Each of the 16 crystals of space group Fm-3m in the table was calculated with PET-OMat-S using UPET 0.3.1, and the columns give their shear modulus and elastic constant C44.

```
crystal    shear modulus (GPa)  C44 (GPa)
Li3Ga                    15.33         27
Cs2NaYF6                 16.53         19
SrMnF6                   18.95          7
CaMnF6                   26.35         12
HfCoF6                   31.97         17
Fe3Sn                    34.15         83
HfNiF6                   37.22         20
MgMnF6                   40.02         24
FeCo8Se8                 40.44         37
Cu7W                     40.89         64
InPd6Sn                  45.67         67
CaAl2GeO6                50.44         44
Sc6Al2CN                 84.92         83
CoNi7                    95.26        132
Rh7W                    139.69        176
Ir7W                    203.32        246
```

- The highest shear modulus in the table belongs to Ir7W (203.32 GPa), the lowest to Li3Ga (15.33 GPa).
- On the whole, the elastic constant C44 is higher where the shear modulus is higher.
- The trend does not hold for HfCoF6 and Li3Ga. With 31.97 GPa, HfCoF6 has the higher shear modulus (against 15.33 GPa for Li3Ga), but its elastic constant C44 is lower: 17 GPa against 27 GPa.
- Only one element differs between the members of the series MgMnF6 40.02 GPa, CaMnF6 26.35 GPa, SrMnF6 18.95 GPa, moving down a group, and the shear modulus decreases throughout.